Table of volume per atom and density for crystals of two elements

The table below lists the volume per atom and density of 12 crystals of two elements, calculated with PBE in VASP. The column for mean atomic mass needs no calculation, since it follows from the chemical formula.

| crystal | structure | volume per atom (Å³) | mean atomic mass (u) | density (g/cm³) |
|---|---|---|---|---|
| TiC | P3m1 | 11.36 | 30 | 4.38 |
| Co9S8 | Fm-3m | 13.80 | 46 | 5.57 |
| Ti3Nb | Fm-3m | 17.36 | 59 | 5.66 |
| AlRh | CsCl type | 13.52 | 65 | 7.98 |
| Zn3Ga | Immm | 16.54 | 66 | 6.67 |
| NiAs | rock salt | 14.87 | 67 | 7.46 |
| AlSb | Cmcm | 24.05 | 74 | 5.13 |
| Zr3S | P6_322 | 21.78 | 76 | 5.83 |
| CuRu2 | P4/mmm | 15.56 | 89 | 9.45 |
| PdRu | CsCl type | 14.73 | 104 | 11.69 |
| TaIn3 | Fm-3m | 23.00 | 131 | 9.48 |
| InHg | WC type | 27.24 | 158 | 9.61 |

- The volume per atom is largest for InHg and smallest for TiC, with values of 27.24 Å³ and 11.36 Å³.
- Crystals with a higher mean atomic mass mostly also have a larger volume per atom.
- Not every pair follows the pattern. For PdRu and Ti3Nb, the mean atomic masses are 104 u and 59 u, so PdRu has the higher mean atomic mass, yet the volumes per atom are 14.73 Å³ and 17.36 Å³, and the volume per atom of PdRu is the smaller one.